The Fermi velocity and density of states near the Fermi level of crystals of space group R-3m

The calculations cover 18 crystals of space group R-3m. They were run with PBEsol in Elk. The table collects the resulting Fermi velocity and density of states near the Fermi level. Before these calculations, all structures had been relaxed with r2SCAN. Unlike the other columns, the mean atomic mass is not computed. It is taken from the formula.

| crystal | mean atomic mass (u) | mean Fermi velocity (×10⁵ m/s) | DOS within 0.2 eV of the Fermi level (states/eV per atom) |
|---|---|---|---|
| ScNbC2 | 40.5 | 5.3 | 0.16 |
| SiSn | 73.4 | 4.4 | 0.22 |
| Cu | 63.5 | 10.1 | 0.31 |
| TiNbC2 | 41.2 | 6.1 | 0.32 |
| Sr2N | 63.1 | 4.7 | 0.32 |
| AlNi | 42.8 | 6.2 | 0.40 |
| AlP | 29.0 | 14.2 | 0.43 |
| NbVC2 | 42.0 | 4.8 | 0.44 |
| ZrWN2 | 75.8 | 6.1 | 0.46 |
| ZrMoN2 | 53.8 | 4.9 | 0.53 |
| AlSb | 74.4 | 13.2 | 0.54 |
| Zr2C | 64.8 | 3.8 | 0.55 |
| GaInSb2 | 107.0 | 8.8 | 0.59 |
| Ta2C | 124.6 | 3.8 | 0.63 |
| TaWSi2 | 105.2 | 4.6 | 0.74 |
| TaMoSi2 | 83.3 | 3.7 | 0.91 |
| IrRu | 146.6 | 6.9 | 0.91 |
| PtIr | 193.7 | 4.8 | 1.34 |

Crystals with a higher mean atomic mass mostly have a higher density of states near the Fermi level as well. This is a tendency, not a strict rule. SiSn and NbVC2 do not fit the tendency. SiSn has a higher mean atomic mass (73.4 u, against 42.0 u for NbVC2). Its density of states near the Fermi level is lower all the same (0.22 states/eV per atom, against 0.44 states/eV per atom). The mean density of states near the Fermi level is 0.31 states/eV per atom for the 3 crystals that contain niobium. It is 0.59 states/eV per atom for the others. The highest density of states near the Fermi level in the table is that of PtIr. The lowest is that of ScNbC2.